## Results for crystals that contain niobium: bulk modulus and Poisson's ratio

Each of the 14 crystals that contain niobium in the table has been treated with PET-OMat-S in UPET, and the bulk modulus and Poisson's ratio given there are the results of these calculations.

```
crystal    structure  bulk modulus (GPa)  Poisson's ratio
Ta2NbVSe8        P-1                55.2             0.16
Ta3NbB4        Pm-3m               241.6             0.25
Hf2NbVN4          Cm               233.4             0.27
TiNb3Co8       P-4m2               199.8             0.27
NbAl3C4         Cmmm               210.9             0.28
NbCo4W         F-43m               226.8             0.28
TaNbMo2C2       P3m1               241.3             0.30
Nb4CN3          P3m1               282.5             0.32
TaNbO4          Cmmm               231.7             0.32
NbMoN2           P-6               295.6             0.33
Nb2InAsS4      P-3m1                70.2             0.35
TaNbW2         F-43m               232.1             0.37
Ta2NbMo3      P4/mmm               218.3             0.38
Nb2Cu3        P4/nmm               150.4             0.38
```

No clear relation between Poisson's ratio and bulk modulus emerges from this table.